# Computed electron affinity and minimum direct gap for a set of films with (11-20) faces that contain phosphorus

The table below lists the electron affinity and minimum direct gap of 10 films with (11-20) faces that contain phosphorus. All values were calculated with PBE0@PBE in GPAW. For the relaxation of the crystal structures, which was done before these calculations, PBEsol had been used.

```
crystal           crystal structure    film  electron affinity (eV)  minimum direct gap (eV)
Al2GaP3(11-20)                 P3m1   5.8 Å                     4.7                     1.91
GaIn2P3(11-20)                 P3m1   6.1 Å                     4.2                     2.20
AlTlAsP(11-20)                 P3m1   6.2 Å                     4.1                     2.47
Al2InAsP2(11-20)               P3m1  10.0 Å                     3.9                     2.54
InBSbP(11-20)                  P3m1   3.9 Å                     3.7                     2.17
In2AsP(11-20)                  P3m1   6.3 Å                     3.7                     2.62
Ga2AsP(11-20)                   R3m   7.8 Å                     3.5                     2.92
Ga3As2P(11-20)                 P3m1   7.9 Å                     3.5                     2.86
Mg3P2(11-20)                  P-3m1   8.3 Å                     2.8                     2.27
Mg2PCl(11-20)                 P-6m2   4.5 Å                     2.7                     3.82
```

A larger minimum direct gap mostly goes with a smaller electron affinity in this table, but not in every case. An exception to this tendency is formed by In2AsP(11-20) and Mg3P2(11-20). The minimum direct gap of In2AsP(11-20) is larger (2.62 eV against 2.27 eV), yet its electron affinity (3.7 eV) is larger than that of Mg3P2(11-20) (2.8 eV). The electron affinity ranges from 2.7 eV for Mg2PCl(11-20) to 4.7 eV for Al2GaP3(11-20). When the mean electron affinity is taken separately, 4.2 eV is obtained for the 3 crystals that contain aluminium and 3.4 eV for the others.